## Lattice parameter a and formation energy of crystals with the wurtzite structure

Each of the 6 crystals with the wurtzite structure in the table was calculated with PBE in VASP 6.6.1, and the table gives the resulting lattice parameter a and formation energy.

| crystal | a (Å) | formation energy (eV/atom) |
|---|---|---|
| VN | 3.0089 | -0.81 |
| NbAs | 3.3989 | 0.09 |
| SiPb | 4.4313 | 0.47 |
| SiGe | 3.9409 | 0.04 |
| SiSn | 4.2761 | 0.16 |
| InSi | 4.0583 | 0.48 |

On the whole, formation energy and lattice parameter a rise together in this table: where the formation energy is higher, the lattice parameter a is mostly larger too. The comparison of NbAs with SiGe runs against the tendency: the formation energy of NbAs is higher (0.09 eV/atom against 0.04 eV/atom), whereas its lattice parameter a is smaller (3.3989 Å against 3.9409 Å). The lattice parameter a ranges from 3.0089 Å for VN to 4.4313 Å for SiPb.